### Table of volume per atom and formation energy for crystals that contain selenium

For 11 crystals that contain selenium, the table reports the volume per atom and formation energy as calculated with rev-vdW-DF2 in VASP 6.6.1. The mean atomic mass listed here derives from the formula and needs no calculation.

| crystal | structure | volume per atom (Å³) | mean atomic mass (u) | formation energy (eV/atom) |
|---|---|---|---|---|
| TiPtTe2Se2 | P-3m1 | 23.99 | 109.3 | −0.6895 |
| Ti4Te5Se3 | P3m1 | 25.32 | 88.9 | −0.7666 |
| Ga4Tl4Se7S | Pm | 27.47 | 105.1 | −0.3476 |
| TaNb2MoSe8 | Pmm2 | 21.66 | 91.2 | −0.7978 |
| GaInTeSe | P3m1 | 30.42 | 97.8 | −0.3725 |
| Sb2Te2Se | Cm | 30.78 | 115.5 | −0.1755 |
| Ge2TeSe | Pmc2_1 | 26.07 | 88.0 | −0.1384 |
| ZrHfSe4 | P-3m1 | 24.99 | 97.6 | −1.3574 |
| Bi4As2Se3 | P-3m1 | 28.16 | 135.9 | −0.1994 |
| Mo2TeSe3 | Imm2 | 21.75 | 92.7 | −0.5633 |
| GaInTeSe2 | P3m1 | 25.55 | 94.0 | −0.3388 |

At −0.1384 eV/atom, the formation energy of Ge2TeSe is the highest in the table. The lowest formation energy belongs to ZrHfSe4, with −1.3574 eV/atom. The formation energy and the volume per atom mostly rise together: a higher formation energy usually comes with a larger volume per atom. Ge2TeSe runs against this trend. Its formation energy is higher than that of GaInTeSe (−0.1384 eV/atom against −0.3725 eV/atom), yet its volume per atom is smaller (26.07 Å³ against 30.42 Å³). A further exception involves Mo2TeSe3 and Ti4Te5Se3: Mo2TeSe3 has the higher formation energy (−0.5633 eV/atom against −0.7666 eV/atom), yet its volume per atom of 21.75 Å³ is smaller than the 25.32 Å³ of Ti4Te5Se3.